# Point defects in crystals that contain cadmium: maximum shift of a host atom and outward shift of the neighbours

Calculations with MACE-MPA-0 in MACE gave the maximum shift of a host atom and outward shift of the neighbours of 17 point defects in crystals that contain cadmium. The table below shows the results.

| crystal | crystal structure | defect | max. shift of a host atom (Å) | mean outward shift of neighbours (Å) |
|---|---|---|---|---|
| Cd2Sn3O8 | C2/m | Cd-on-Sn antisite (site 2 of 2), cell of 26 atoms | 0.16 | 0.14 |
| ScInCdO4 | Imma | Sc-on-Cd antisite, cell of 28 atoms | 0.18 | −0.17 |
| CdBiS2Br | C2/m | S vacancy (4-fold site), cell of 29 atoms | 0.26 | 0.18 |
| La2CdNiSb4 | P-4m2 | Ni-on-Sb antisite (site 2 of 3), cell of 32 atoms | 0.40 | −0.18 |
| MgCd5Se3S3 | P3m1 | Se-on-Cd antisite (site 4 of 5), cell of 36 atoms | 0.17 | 0.06 |
| Cd2TeSe | P-4m2 | Se-on-Te antisite, cell of 32 atoms | 0.13 | −0.13 |
| Zn3CdO4 | P3m1 | Cd vacancy, cell of 31 atoms | 0.24 | 0.03 |
| Mg6CdFeO8 | P4/mmm | Fe-on-Mg antisite (site 3 of 3), cell of 32 atoms | 0.07 | 0.04 |
| Cd3Se2S | Cm | Cd vacancy (site 1 of 6), cell of 35 atoms | 0.23 | −0.18 |
| Ga2Cd3O6 | R3m | O vacancy (site 2 of 6), cell of 32 atoms | 0.34 | −0.29 |
| Cd8SeS7 | Cmmm | Cd vacancy (site 4 of 4), cell of 31 atoms | 0.20 | 0.15 |
| Mg2Zn2CdO5 | R3m | Cd-on-Zn antisite (site 2 of 2), cell of 30 atoms | 0.20 | 0.18 |
| CaCdBi4O12 | Pm | O vacancy (site 6 of 8), cell of 35 atoms | 0.57 | 0.11 |
| Al2CdSe4 | spinel | Cd-on-Se antisite, cell of 28 atoms | 0.27 | 0.19 |
| Mg3Cd3Te2SeS3 | P31m | Te-on-S antisite, cell of 36 atoms | 0.26 | 0.22 |
| MgZnCdTe3 | P3m1 | Zn-on-Mg antisite, cell of 24 atoms | 0.11 | −0.09 |
| CdHgAsI | R3m | Hg vacancy, cell of 27 atoms | 0.24 | 0.24 |

The smallest outward shift of the neighbours is found for the O vacancy in Ga2Cd3O6, with −0.29 Å. The largest is found for the Hg vacancy in CdHgAsI, with 0.24 Å. The outward shift of the neighbours does not follow the maximum shift of a host atom in any clear way here.